**Maximum shift of a host atom and gap between filled and empty levels of point defects in crystals that contain silicon**

The values in the following table are maximum shift of a host atom and gap between filled and empty levels for 15 point defects in crystals that contain silicon, all computed with r2SCAN in VASP.

| crystal | crystal structure | defect | max. shift of a host atom (Å) | gap between filled and empty levels (eV) |
|---|---|---|---|---|
| Si3Ge5 | R3m | Si interstitial, cell of 33 atoms | 0.085 | 0.000 |
| Si5Ge7 | Pm | Si interstitial, cell of 25 atoms | 1.133 | 0.000 |
| BaSi2 | P4_332 | N interstitial, cell of 25 atoms | 0.274 | 0.000 |
| Ti2Si3C5 | P3m1 | Li interstitial, cell of 31 atoms | 1.034 | 0.000 |
| Si11Ge | Cm | Si vacancy (site 11 of 11), cell of 35 atoms | 0.144 | 0.000 |
| Si3Ge4Sn | P-43m | Ge vacancy, cell of 31 atoms | 1.549 | 0.000 |
| Si3Ge | Imm2 | Si interstitial, cell of 33 atoms | 0.108 | 0.000 |
| Li2SiO3 | Cmc2_1 | Li-on-Si antisite, cell of 36 atoms | 0.398 | 0.653 |
| YTaSi2O8 | I-4 | Si vacancy (site 1 of 2), cell of 23 atoms | 0.248 | 0.917 |
| SiC | zinc blende | Si-on-C antisite, cell of 54 atoms | 0.236 | 0.980 |
| Si5SnC6 | Cm | C-on-Si antisite (site 5 of 5), cell of 24 atoms | 0.210 | 1.033 |
| SiGeO4 | P-42_1m | O vacancy (next to 1 Ge and 2 Si), cell of 23 atoms | 0.437 | 3.067 |
| Na2SiO3 | Cmc2_1 | O vacancy (4-fold site), cell of 35 atoms | 0.295 | 4.063 |
| SiGeN2O | Cc | Si-on-Ge antisite, cell of 30 atoms | 0.182 | 4.488 |
| Si3GeO8 | C2 | Ge-on-Si antisite (site 1 of 2), cell of 24 atoms | 0.156 | 5.178 |

Across these crystals, the maximum shift of a host atom does not follow the gap between filled and empty levels in any obvious way.